What follows is a table of 7 crystals that contain selenium. The effective electron mass, band gap and effective hole mass in it were calculated at the LDA level with PySCF. The crystal structures were relaxed beforehand with PBE, not with the method used for these values. Keep in mind that the mean atomic mass comes from the formula, not from the calculations.

| crystal | electron mass (mₑ) | mean atomic mass (u) | band gap (eV) | hole mass (mₑ) |
|---|---|---|---|---|
| SrSe (rock salt) | 0.380 | 83.3 | 2.4 | 0.4 |
| In2SeS (Pmn2_1) | 0.297 | 85.2 | 1.1 | 0.6 |
| Cs2TeSe2 (Cmc2_1) | 0.538 | 110.3 | 0.7 | 1.3 |
| CsKSe3 (Cmc2_1) | 0.573 | 81.8 | 0.6 | 2.2 |
| CsK3Se6 (Cm) | 0.558 | 72.4 | 0.6 | 1.7 |
| Cs3KSe6 (Cm) | 0.479 | 91.2 | 0.5 | 1.9 |
| Cd5PbTe5Se (P3m1) | 0.240 | 123.9 | 0.3 | 0.3 |

Of all the entries, Cd5PbTe5Se has the smallest effective hole mass (0.3 mₑ), while CsKSe3 has the largest (2.2 mₑ). Looking down the columns, crystals with a larger effective hole mass usually also show a larger effective electron mass. In2SeS and SrSe go against the trend. The effective hole mass is larger for In2SeS (0.6 mₑ versus 0.4 mₑ), but the effective electron mass of In2SeS (0.297 mₑ) is smaller than that of SrSe (0.380 mₑ). Among the 4 crystals that contain caesium, the mean effective hole mass is 1.8 mₑ. The remaining crystals give 0.4 mₑ.